**Lattice parameter a and minimum direct gap of crystals of space group P-42m that contain phosphorus**

For 6 crystals of space group P-42m that contain phosphorus, the lattice parameter a and minimum direct gap were calculated with LDA using CP2K. The results are given in the table. The mean atomic mass is not a calculated result but follows directly from the chemical formula.

| crystal | a (Å) | mean atomic mass (u) | minimum direct gap (eV) |
|---|---|---|---|
| Ga4SbAsP2 | 5.6168 | 67.2 | 0.2 |
| Al4SbAs2P | 5.6985 | 51.3 | 0.6 |
| AlGa2InP4 | 5.5091 | 50.6 | 1.4 |
| Al4SbAsP2 | 5.6438 | 45.8 | 0.5 |
| B4SbAs2P | 4.7927 | 43.2 | 1.1 |
| AlGaB2P4 | 4.8749 | 30.3 | 0.6 |

In general, the lattice parameter a is larger where the mean atomic mass is higher. One deviation concerns Ga4SbAsP2 and Al4SbAs2P: with 67.2 u against 51.3 u, Ga4SbAsP2 has the higher mean atomic mass, yet its lattice parameter a, 5.6168 Å, is smaller than the 5.6985 Å of Al4SbAs2P. The largest lattice parameter a in the table is found for Al4SbAs2P, with 5.6985 Å. The smallest lattice parameter a is that of B4SbAs2P, with 4.7927 Å.